**Computed gap between filled and empty levels, substitution energy, change in volume per atom and distance to the site's neighbours of germanium-doped crystals that contain oxygen**

This file holds gap between filled and empty levels, substitution energy, change in volume per atom and distance to the site's neighbours for 10 germanium-doped crystals that contain oxygen. The values come from r2SCAN calculations run in the unnamed code.

```json
[
  {"crystal": "Sr4SnO6", "crystal structure": "R-3c", "defect": "Ge-doped, cell of 44 atoms", "gap between filled and empty levels (eV)": 3.6, "substitution energy (eV)": 0.03, "change in volume (%)": -1.47, "mean distance to neighbours (Å)": 1.9658},
  {"crystal": "HfSnO4", "crystal structure": "P-42_1m", "defect": "Ge-doped, cell of 24 atoms", "gap between filled and empty levels (eV)": 2.8, "substitution energy (eV)": 6.21, "change in volume (%)": -3.34, "mean distance to neighbours (Å)": 1.9377},
  {"crystal": "CdSnO3", "crystal structure": "Pnma", "defect": "Ge-doped, cell of 40 atoms", "gap between filled and empty levels (eV)": 1.6, "substitution energy (eV)": 0.59, "change in volume (%)": -1.86, "mean distance to neighbours (Å)": 1.9426},
  {"crystal": "Al4Bi2O9", "crystal structure": "Pbam", "defect": "Ge-doped, cell of 30 atoms", "gap between filled and empty levels (eV)": 1.2, "substitution energy (eV)": 0.54, "change in volume (%)": -1.16, "mean distance to neighbours (Å)": 1.9406},
  {"crystal": "ZrO2", "crystal structure": "P2_1/c", "defect": "Ge-doped, cell of 24 atoms", "gap between filled and empty levels (eV)": 1.1, "substitution energy (eV)": 9.92, "change in volume (%)": 3.38, "mean distance to neighbours (Å)": 2.3497},
  {"crystal": "BiVO4", "crystal structure": "I4_1/a", "defect": "Ge-doped, cell of 24 atoms", "gap between filled and empty levels (eV)": 0.9, "substitution energy (eV)": 1.85, "change in volume (%)": -0.71, "mean distance to neighbours (Å)": 2.4877},
  {"crystal": "MoBi6O12", "crystal structure": "R-3", "defect": "Ge-doped, cell of 57 atoms", "gap between filled and empty levels (eV)": 0.6, "substitution energy (eV)": -0.16, "change in volume (%)": -0.30, "mean distance to neighbours (Å)": 2.4424},
  {"crystal": "CaO", "crystal structure": "rock salt", "defect": "Ge-doped, cell of 54 atoms", "gap between filled and empty levels (eV)": 0.0, "substitution energy (eV)": 10.74, "change in volume (%)": 3.51, "mean distance to neighbours (Å)": 2.6531},
  {"crystal": "InGaZnO4", "crystal structure": "R3m", "defect": "Ge-doped, cell of 28 atoms", "gap between filled and empty levels (eV)": 0.0, "substitution energy (eV)": 2.13, "change in volume (%)": 1.19, "mean distance to neighbours (Å)": 1.8722},
  {"crystal": "LaAsO4", "crystal structure": "I4_1/a", "defect": "Ge-doped, cell of 24 atoms", "gap between filled and empty levels (eV)": 0.0, "substitution energy (eV)": 1.38, "change in volume (%)": 0.64, "mean distance to neighbours (Å)": 1.7628}
]
```

The 3 crystals that contain tin have a mean gap between filled and empty levels of 2.7 eV. The others have a mean of 0.5 eV. The table shows a trend. Where the gap between filled and empty levels is larger, the change in volume per atom is mostly smaller. The trend does not hold for Ge-doped ZrO2 and Ge-doped MoBi6O12. Gap between filled and empty levels: 1.1 eV for Ge-doped ZrO2, 0.6 eV for Ge-doped MoBi6O12. Change in volume per atom: 3.38 % for Ge-doped ZrO2, -0.30 % for Ge-doped MoBi6O12. So Ge-doped ZrO2 has the larger gap between filled and empty levels, but its change in volume per atom is larger. Only neutral defects are included. The energies assume exchange of atoms with the pure elements.